Here are 13 crystals that contain arsenic with their Young's modulus and minimum optical phonon frequency. The values were calculated with SevenNet-0, using SevenNet 0.13.0.

```
crystal	structure	Young's modulus (GPa)	min. optical phonon at Γ (cm⁻¹)
AsPO4	Cmcm	98.87	-260.0
CuAsTe2	R-3m	59.38	-62.6
GaIn3Sb2As2	P3m1	35.73	29.2
Hf2Ru2AsP	P-6	110.52	34.8
Mn2Cu2SbAs	P2_1/m	42.56	36.8
Al7As6P	R3m	91.78	40.9
Ga3InSb2As2	Cmm2	45.20	57.1
Ga3SbAsP	Imm2	58.21	61.6
Al3SbAsP	Imm2	70.92	76.5
Al7As2P3N2	Cm	91.72	84.8
Al4As3P	Amm2	95.08	87.7
Al5GaAs2N4	P31m	95.00	106.7
MnNiAs	half-Heusler	75.64	156.7
```

MnNiAs has the highest minimum optical phonon frequency in the table, at 156.7 cm⁻¹. The lowest minimum optical phonon frequency belongs to AsPO4, at -260.0 cm⁻¹. Knowing the minimum optical phonon frequency of a crystal here tells you little about its Young's modulus. Before you use these phonon frequencies, keep in mind that any negative value stands for an imaginary frequency. Such a frequency shows that the structure given here is not stable. Whether all of these crystals can be made is not something these calculations show. Some of them exist only on paper.